## Calculated density and mean nearest-neighbour distance for crystals that contain silicon

For 13 crystals that contain silicon, we calculated the density and mean nearest-neighbour distance with r2SCAN in the unnamed plane-wave code, and the results are gathered in the table below.

```
crystal,structure,density (g/cm³),mean nearest-neighbour distance (Å)
Si7C,Pmm2,2.503,2.138
Li2SiPb,P6_3/mmc,4.635,2.823
WSiGe,Pmmn,11.066,2.615
Si4Ge5Sn2C,P3m1,4.615,2.325
Mo5Si3,I4/mcm,8.234,2.509
Si2Sn,P3m1,3.914,2.475
TaPtSi2,Pmn2_1,12.242,2.490
Sc2Pt3Si2,Pbam,10.824,2.528
Sc2Si2B,I4/mmm,2.803,2.205
Si7Ge2C,Cm,3.222,2.190
Ni6Si2Ge,P-6,8.004,2.320
Si5GeC4,P3m1,3.342,1.935
SiGe2Sn,P3m1,4.861,2.499
```

- The density ranges from 2.503 g/cm³ for Si7C up to 12.242 g/cm³ for TaPtSi2.
- Crystals with a larger mean nearest-neighbour distance mostly have a higher density as well, although this is a tendency rather than a strict rule.
- Compare Li2SiPb with TaPtSi2. Although the mean nearest-neighbour distance of Li2SiPb (2.823 Å) is larger than that of TaPtSi2 (2.490 Å), the density of Li2SiPb (4.635 g/cm³) is lower than that of TaPtSi2 (12.242 g/cm³).
- Si2Sn and TaPtSi2 have nearly the same mean nearest-neighbour distance (2.475 Å and 2.490 Å), yet their values of density differ clearly: 3.914 g/cm³ against 12.242 g/cm³.